For 9 germanium-doped crystals that contain aluminium we calculated the change in volume per atom, substitution energy and distance to the site's neighbours with PET-OMat-S, using UPET. The results are collected in the table below.

| crystal | crystal structure | defect | change in volume (%) | substitution energy (eV) | mean distance to neighbours (Å) |
|---|---|---|---|---|---|
| RbKAl2F8 | Cmmm | Ge-doped, cell of 24 atoms | 4.49 | 6.55 | 1.9856 |
| Al4GaP5 | I-4 | Ge-doped, cell of 30 atoms | 1.37 | 2.22 | 2.4374 |
| AlIn2N3 | P3m1 | Ge-doped, cell of 36 atoms | 1.14 | 2.93 | 2.0174 |
| AlBi3O6 | R3 | Ge-doped, cell of 30 atoms | 1.09 | 0.97 | 2.4279 |
| Al3Ag | C2/m | Ge-doped, cell of 36 atoms | 0.40 | 0.36 | 2.9088 |
| Al3AsP2 | P3m1 | Ge-doped, cell of 24 atoms | 0.39 | 1.78 | 2.4701 |
| SrAl4 | I4/mmm | Ge-doped, cell of 25 atoms | 0.30 | -0.03 | 2.6595 |
| Al5Mo | R-3c | Ge-doped, cell of 36 atoms | 0.24 | 0.63 | 2.8129 |
| BaAl4 | I4/mmm | Ge-doped, +1.5% biaxial strain in the (001) plane, cell of 25 atoms | -0.35 | -0.26 | 2.7159 |

In most rows, a larger change in volume per atom is paired with a higher substitution energy. Treat this as a tendency, not a rule. Ge-doped Al4GaP5 and Ge-doped AlIn2N3 go against this tendency. The change in volume per atom of Ge-doped Al4GaP5 (1.37 %) is larger than that of Ge-doped AlIn2N3 (1.14 %), yet its substitution energy (2.22 eV) is lower than the substitution energy of Ge-doped AlIn2N3 (2.93 eV). The largest change in volume per atom in the table belongs to Ge-doped RbKAl2F8, and the smallest change in volume per atom belongs to Ge-doped BaAl4.

The defects are neutral, and their energies are for atoms exchanged with the pure elements.